# Calculated mean nearest-neighbour distance and maximum atomic spin moment of crystals that contain aluminium

Calculations with PBEsol in VASP 6.6.1 gave the mean nearest-neighbour distance and maximum atomic spin moment of the 7 crystals that contain aluminium shown below. Mean atomic masses are taken from the formulas, not from the calculations.

| crystal | mean nearest-neighbour distance (Å) | max. spin moment of an atom (μB) | mean atomic mass (u) |
|---|---|---|---|
| AlNi3 (P-6m2) | 2.434 | 0.26 | 50.8 |
| TiAl6Co6 (P6/mmm) | 2.443 | 0.29 | 43.3 |
| AlFeBi2O6 (Fm-3m) | 2.034 | 0.89 | 59.7 |
| YAl8Fe4 (I4/mmm) | 2.560 | 1.37 | 40.6 |
| TiMn6Al3As3 (P-6m2) | 2.505 | 1.99 | 52.6 |
| Zr4MnAl7 (Amm2) | 2.700 | 2.44 | 50.7 |
| Eu2Al3Ga (R-3m) | 2.950 | 6.53 | 75.8 |

Where the maximum atomic spin moment is larger, the mean nearest-neighbour distance is mostly larger too. Compare AlFeBi2O6 and AlNi3. The maximum atomic spin moment is larger for AlFeBi2O6 (0.89 μB) than for AlNi3 (0.26 μB), while the mean nearest-neighbour distance is smaller for AlFeBi2O6 (2.034 Å) than for AlNi3 (2.434 Å). The largest mean nearest-neighbour distance in the table belongs to Eu2Al3Ga (2.950 Å), the smallest to AlFeBi2O6 (2.034 Å).